This section collects minimum optical phonon frequency and bulk modulus for 9 crystals of space group Immm. The values are results of SevenNet-0 calculations carried out with SevenNet.

| crystal | min. optical phonon at Γ (cm⁻¹) | bulk modulus (GPa) |
|---|---|---|
| Rb2MoAsP | 35.17 | 45.50 |
| Y2TaP3O | 42.40 | 107.20 |
| Co4Ni | 104.09 | 145.76 |
| W2MoSi6 | 77.02 | 215.77 |
| ZrSi2SnO8 | 63.83 | 230.29 |
| TiSi2SnO8 | 110.89 | 231.42 |
| HfSi2SnO8 | 57.55 | 244.66 |
| Hf2TiC3 | 124.30 | 254.18 |
| Ti5CN4 | 143.96 | 285.38 |

There is a general tendency for the bulk modulus to be higher in crystals whose minimum optical phonon frequency is higher. Not every pair follows the rule. For Co4Ni the minimum optical phonon frequency is 104.09 cm⁻¹ and for HfSi2SnO8 it is 57.55 cm⁻¹, yet the bulk modulus of Co4Ni (145.76 GPa) is lower than that of HfSi2SnO8 (244.66 GPa).